The following table holds calculated values of the distance to the site's neighbours and change in volume per atom for 13 point defects in crystals that contain tin. The calculations were done with r2SCAN+SOC in the unnamed code.

```
crystal     crystal structure                      defect  mean distance to neighbours (Å)  change in volume (%)
ZnSnO3                    R-3                    12.5% Ta                            2.008                 0.920
Cu2HgSnTe4              I-42m  Bi-doped, cell of 32 atoms                            3.067                 2.319
ZnHgSn2Sb4                I-4                    12.5% Tl                            2.884                 0.675
SiGe4Sn                  P3m1  Al-doped, cell of 24 atoms                            2.476                 0.431
Cu2ZnSnS4                 I-4  Re-doped, cell of 32 atoms                            2.235                 2.587
TiSnPb2O6                P4mm  In-doped, cell of 40 atoms                            2.192                 2.605
AuSn                NiAs type  Ta-doped, cell of 32 atoms                            2.740                -0.862
SnO2                     Pbcn  Br-doped, cell of 24 atoms                            2.517                 8.435
Ti2Sn                P6_3/mmc  Bi-doped, cell of 36 atoms                            2.961                 0.484
Si2Sn                    C2/m                      25% As                            2.617                -2.907
CuSn                NiAs type  Sb-doped, cell of 32 atoms                            2.690                 0.222
Cu2ZnSnSe4              I-42m  Mg-doped, cell of 40 atoms                            2.553                -0.675
ZnSnAs2                 I-42d  Si-doped, cell of 32 atoms                            2.402                -1.980
```

No clear relation between the distance to the site's neighbours and the change in volume per atom can be seen in this table. A mean change in volume per atom of 3.987 % is found for the 3 crystals that contain oxygen, compared with 0.029 % for the rest. The change in volume per atom is largest for Br-doped SnO2 (8.435 %) and smallest for Si2Sn with 25% As (-2.907 %). Similar values of distance to the site's neighbours, 2.517 Å for Br-doped SnO2 and 2.553 Å for Mg-doped Cu2ZnSnSe4, go here with clearly different changes in volume per atom: 8.435 % and -0.675 %.